For this part of the work we calculated the gap between filled and empty levels and substitution energy of 10 selenium-doped crystals, using PBE+D3(BJ) as implemented in GPAW, and the results are collected in the table below.

| crystal | crystal structure | defect | gap between filled and empty levels (eV) | substitution energy (eV) |
|---|---|---|---|---|
| MgBr2 | CdI2 type | Se-doped, −0.5% biaxial strain in the (0001) plane, cell of 27 atoms | 0.448 | 2.8 |
| CdHgI2Br2 | P-4m2 | Se-doped, cell of 24 atoms | 0.062 | 1.9 |
| ZrSiTe | P4/nmm | Se-doped, cell of 48 atoms | 0.030 | −0.8 |
| ZrSnS4 | P2/m | Se-doped, cell of 24 atoms | 0.000 | 0.3 |
| ZrNCl | R-3m | Se-doped, cell of 24 atoms | 0.000 | 2.9 |
| GaP | zinc blende | Se-doped, cell of 32 atoms | 0.000 | 0.8 |
| ZrPCl | P3m1 | Se-doped, +2.4% biaxial strain in the (0001) plane, cell of 27 atoms | 0.000 | 1.6 |
| YIO | P4/nmm | Se-doped, cell of 24 atoms | 0.000 | 2.2 |
| WMoP2Cl2 | P3m1 | Se-doped, cell of 24 atoms | 0.000 | 0.5 |
| CdI2 | P6_3mc | Se-doped, cell of 24 atoms | 0.000 | 2.0 |

Among these crystals, Se-doped ZrNCl has the highest substitution energy, at 2.9 eV, while Se-doped ZrSiTe has the lowest, at −0.8 eV. As far as this table shows, the gap between filled and empty levels and the substitution energy vary independently of each other. The defects are taken to be neutral, and the energies quoted assume that atoms are exchanged with the pure elements.